The table below collects the minimum direct gaps for 12 crystals that contain germanium, computed with HSE06 in VASP. Just so it's clear where the structures come from, they had been relaxed with r2SCAN beforehand, not with the method used for these values. Keep in mind that the mean atomic mass is not an output of the calculations, because the formula fixes it.

| crystal | mean atomic mass (u) | minimum direct gap (eV) |
|---|---|---|
| Si3GeO8 (C2/m) | 23.74 | 6.104 |
| Si6GeC5 (P31m) | 25.10 | 2.312 |
| Si3Ge3N8 (P31c) | 29.59 | 5.251 |
| GeN2 (Pa-3) | 33.55 | 4.427 |
| ZrGeO4 (P2_1/c) | 37.98 | 4.317 |
| Zr3GeO8 (Amm2) | 39.52 | 4.404 |
| HfSiGeO6 (P2) | 41.69 | 6.364 |
| MgCdGe2O4 (P4mm) | 43.25 | 1.899 |
| Ge4TeS3 (R-3m) | 64.29 | 0.366 |
| GeSe2 (C222_1) | 76.86 | 2.179 |
| Rb3AuGe4 (Pmmn) | 92.99 | 1.566 |
| Cs3AuGe4 (Pmmn) | 110.78 | 1.496 |

Of all the crystals here, HfSiGeO6 gives the largest minimum direct gap, 6.364 eV, and Ge4TeS3 the smallest minimum direct gap, 0.366 eV. On the whole, mean atomic mass and minimum direct gap pull in opposite directions, in the sense that crystals whose mean atomic mass is higher mostly have a smaller minimum direct gap. Take HfSiGeO6 and Si6GeC5, though. The mean atomic mass of HfSiGeO6 is higher, 41.69 u to 25.10 u, but its minimum direct gap, at 6.364 eV, is larger than the 2.312 eV of Si6GeC5. The 4 crystals that contain silicon have a mean minimum direct gap of 5.008 eV, and the rest a mean of 2.582 eV.